# Elastic constant C12, elastic constant C44 and mean nearest-neighbour distance, crystals that contain phosphorus

Entries: 8 crystals that contain phosphorus. For each, elastic constant C12, elastic constant C44 and mean nearest-neighbour distance as calculated with MACE-MPA-0 (MACE).

```
crystal      structure  C12 (GPa)  C44 (GPa)  mean nearest-neighbour distance (Å)
FeNi2PO6            R3        147       88.1                               1.8240
W2P3             P-6m2        142       64.5                               2.3445
BaNbPO2         P4/mmm        137       34.4                               2.3656
Y4MgP4O          P-43m         67       68.3                               2.2942
Y4P2S3           P-6m2         66       18.9                               2.7368
Sc2AlGaP4         P3m1         44       14.3                               2.4399
Al2In5As5P2        R3m         44       21.4                               2.5622
Ga4InSb4P          I-4         32       36.0                               2.5624
```

In most rows a higher elastic constant C44 goes with a smaller mean nearest-neighbour distance. Ga4InSb4P vs Sc2AlGaP4: the elastic constant C44 of Ga4InSb4P is higher (36.0 GPa vs 14.3 GPa), its mean nearest-neighbour distance larger (2.5624 Å vs 2.4399 Å). Contrary to the trend. Of all entries, FeNi2PO6 has the highest elastic constant C44 and Sc2AlGaP4 the lowest (88.1 GPa and 14.3 GPa).